**Calculated maximum atomic spin moment and work function for films with (111) faces**

The following 8 films with (111) faces were calculated with PBEsol. The program was VASP. The table shows their maximum atomic spin moment and work function.

```json
[
  {"crystal": "Co(111)", "crystal structure": "–", "film": "10 Å, Co at the surface", "max. spin moment of an atom (μB)": 1.728, "work function (eV)": 5.20},
  {"crystal": "AlGaNi6(111)", "crystal structure": "–", "film": "8 Å, Al at the surface", "max. spin moment of an atom (μB)": 0.270, "work function (eV)": 4.93},
  {"crystal": "Mn2Fe13(111)", "crystal structure": "–", "film": "12 Å, Mn at the surface", "max. spin moment of an atom (μB)": 3.316, "work function (eV)": 3.95},
  {"crystal": "Zn2Co3Pt15(111)", "crystal structure": "–", "film": "11 Å, Zn at the surface", "max. spin moment of an atom (μB)": 1.966, "work function (eV)": 5.38},
  {"crystal": "TaNi2Si3(111)", "crystal structure": "–", "film": "12 Å, Ta at the surface", "max. spin moment of an atom (μB)": 0.497, "work function (eV)": 3.96},
  {"crystal": "MnPt3(111)", "crystal structure": "Cu3Au type", "film": "6.7 Å", "max. spin moment of an atom (μB)": 3.929, "work function (eV)": 5.39},
  {"crystal": "Fe6NiPt(111)", "crystal structure": "–", "film": "8 Å, Ni at the surface", "max. spin moment of an atom (μB)": 2.780, "work function (eV)": 4.80},
  {"crystal": "FeCo3(111)", "crystal structure": "Cu3Au type", "film": "4.0 Å", "max. spin moment of an atom (μB)": 2.654, "work function (eV)": 4.97}
]
```

The table gives no sign of a clear link between the work function and the maximum atomic spin moment.